**Values of maximum gap near the Fermi level and defect formation energy for point defects in crystals that contain indium**

This table gives calculated maximum gap near the Fermi level and defect formation energy for 17 point defects in crystals that contain indium. The calculations used r2SCAN and were run in VASP 6.6.1.

```
crystal      crystal structure                                               defect  max. gap near the Fermi level (eV)  defect formation energy (eV)
Al3InN4                  P-43m                          N vacancy, cell of 31 atoms                               2.748                          4.79
In6As5P                     Cm     P-on-As antisite (site 4 of 5), cell of 36 atoms                               0.234                          0.07
ScAlGa3InN6                 R3  N vacancy (next to 3 Ga and 1 In), cell of 23 atoms                               2.162                          3.24
Ga2InP3                 P6_3mc    Ga-on-P antisite (next to 4 Ga), cell of 36 atoms                               0.586                          2.59
AlGaIn2O6                P-6m2                  Ga-on-In antisite, cell of 30 atoms                               2.349                         −0.27
AlGaIn2As4                 R3m                  Ga-on-Al antisite, cell of 32 atoms                               0.355                          0.37
AlIn3P4                  P-43m                    Li interstitial, cell of 33 atoms                               1.704                          0.51
In2O3                     Pbcn                    Li interstitial, cell of 41 atoms                               1.520                          0.36
Ga5InN6                   P3m1            N vacancy (site 2 of 6), cell of 47 atoms                               1.825                          1.59
InP                zinc blende                    Cu interstitial, cell of 33 atoms                               0.881                          2.03
GaInN2                     R3m                  In-on-Ga antisite, cell of 28 atoms                               0.503                          0.83
GaInAs2                  P-4m2                         Ga vacancy, cell of 31 atoms                               0.435                          3.78
Al3Ga2InN6                  Pm                    Ga interstitial, cell of 25 atoms                               0.793                          8.38
Ga3In2N5                   R3m    In-on-Ga antisite (site 3 of 3), cell of 30 atoms                               0.503                          0.99
AlGaIn2Sb4               P-4m2                  In-on-Ga antisite, cell of 32 atoms                               0.507                         −0.06
Al2GaInN4                  I-4                  In-on-Ga antisite, cell of 32 atoms                               2.482                          1.31
InGaZnO4                   R3m                     S interstitial, cell of 29 atoms                               1.256                          4.26
```

For the crystals listed, the defect formation energy varies without any clear dependence on the maximum gap near the Fermi level.

For the neutral defects listed, energies refer to exchange of atoms with the pure elements.